Below are 12 point defects in crystals that contain cadmium with their change in volume per atom and substitution energy. All values are calculated, with PBEsol in VASP 6.6.1.

| crystal | crystal structure | defect | change in volume (%) | substitution energy (eV) |
|---|---|---|---|---|
| Cd2SeS | P3m1 | Mg-doped, cell of 36 atoms | −0.48 | −1.5 |
| MgCdS2 | P3m1 | Se-doped, cell of 36 atoms | 0.79 | 0.3 |
| Zn3Cd3TeS5 | P3m1 | Al-doped, cell of 36 atoms | 1.32 | 0.5 |
| Nb2Cd3P4 | P-43m | Al-doped, cell of 36 atoms | −1.00 | −1.0 |
| K4CdAs2 | R-3m | Sr-doped, cell of 28 atoms | −1.58 | −0.4 |
| ZnCd3TeSe3 | P3m1 | Bi-doped, cell of 32 atoms | 0.39 | 1.8 |
| Zn3CdSeS3 | R3m | Ga-doped, cell of 32 atoms | −0.05 | 1.0 |
| Al2CdSe4 | I-4 | Au-doped, cell of 35 atoms | −0.59 | 2.0 |
| CdSnO3 | R32 | Ga-doped, cell of 30 atoms | −1.60 | −0.9 |
| AlInCdO4 | R3m | Hg-doped, +1.5% biaxial strain in the (0001) plane, cell of 28 atoms | 0.70 | 4.5 |
| MgZnCd2O4 | P3m1 | Ga-doped, cell of 32 atoms | −1.71 | −2.2 |
| HgCdSe2 | P3m1 | Al-doped, cell of 36 atoms | −0.42 | −0.2 |

- I find that a higher substitution energy usually goes with a larger change in volume per atom here.
- One deviation concerns Au-doped Al2CdSe4 and Se-doped MgCdS2: with 2.0 eV against 0.3 eV, Au-doped Al2CdSe4 has the higher substitution energy, yet its change in volume per atom, −0.59 %, is smaller than the 0.79 % of Se-doped MgCdS2.
- Separating out the 4 crystals that contain sulfur gives a mean change in volume per atom of 0.40 % for them and −0.73 % for the rest.